Data on volume per atom, density and formation energy for crystals that contain antimony

Using GPAW with LDA, we calculated the volume per atom, density and formation energy of 11 crystals that contain antimony, and the results are collected in the table. Only the formula is needed for the mean atomic mass, so it is not a result of the calculations.

| crystal | volume per atom (Å³) | density (g/cm³) | mean atomic mass (u) | formation energy (eV/atom) |
|---|---|---|---|---|
| B2SbN (P3m1) | 11.4 | 5.72 | 39.3 | 0.627 |
| Al2In10Sb10AsP (P1) | 31.0 | 5.63 | 105.2 | −0.107 |
| InPb2SbO6 (P4/mmm) | 13.2 | 9.37 | 74.7 | −1.541 |
| Al3Ga3Sb4As2 (C222) | 26.0 | 4.93 | 77.2 | −0.203 |
| SbAsO4 (I4_1/a) | 11.7 | 6.14 | 43.4 | −1.469 |
| In3Sb (Cu3Au type) | 25.1 | 7.70 | 116.6 | 0.040 |
| Al3GaSb3As (R3m) | 26.6 | 4.60 | 73.9 | −0.198 |
| Sb2Te2Se (R-3m) | 28.7 | 6.68 | 115.5 | −0.179 |
| KSnSb (P6_3mc) | 33.9 | 4.56 | 93.2 | −0.357 |
| Bi3SbTe5Se (Cm) | 31.1 | 7.83 | 146.6 | −0.202 |
| AlGa2InSb4 (P3m1) | 29.2 | 5.46 | 96.0 | −0.104 |

B2SbN has the highest formation energy in the table, at 0.627 eV/atom, and InPb2SbO6 the lowest, at −1.541 eV/atom. Comparing formation energy with mean atomic mass across the entries reveals no clear pattern. Close in formation energy, at −0.203 eV/atom and −0.202 eV/atom, the crystals Al3Ga3Sb4As2 and Bi3SbTe5Se still differ markedly in mean atomic mass, with 77.2 u and 146.6 u.